For 9 crystals that contain scandium, the Poisson's ratio, Debye temperature and elastic constant C13 were calculated with PET-OMAD-S in UPET 0.3.1, and the table gathers the results.

| crystal | Poisson's ratio | elastic Debye temperature (K) | C13 (GPa) |
|---|---|---|---|
| Sc2AlBN4 (P4/mmm) | 0.19 | 950 | 127.9 |
| Sc4InN5 (I4/mmm) | 0.22 | 742 | 112.0 |
| ScBO3 (R-3c) | 0.30 | 730 | 110.2 |
| YSc2Ga2N5 (R3m) | 0.32 | 552 | 93.9 |
| Sc4GaN5 (R-3m) | 0.24 | 739 | 86.2 |
| Sc2GaAg (P4/mmm) | 0.32 | 302 | 72.6 |
| Lu2ScZn9 (P-3m1) | 0.31 | 266 | 45.3 |
| SrScB4C4 (P4/m) | 0.23 | 805 | 34.7 |
| Sc5GaAs6 (P4/mmm) | 0.28 | 350 | 29.7 |

Sorting the table by Debye temperature reveals a broad trend: crystals with a higher Debye temperature mostly have a lower Poisson's ratio. The rule does not hold for every pair. YSc2Ga2N5 has a higher Debye temperature than Lu2ScZn9 (552 K against 266 K), yet a higher Poisson's ratio (0.32 against 0.31). Sc4InN5 and ScBO3 have nearly the same Debye temperature, 742 K and 730 K, yet their Poisson's ratios differ clearly: 0.22 against 0.30.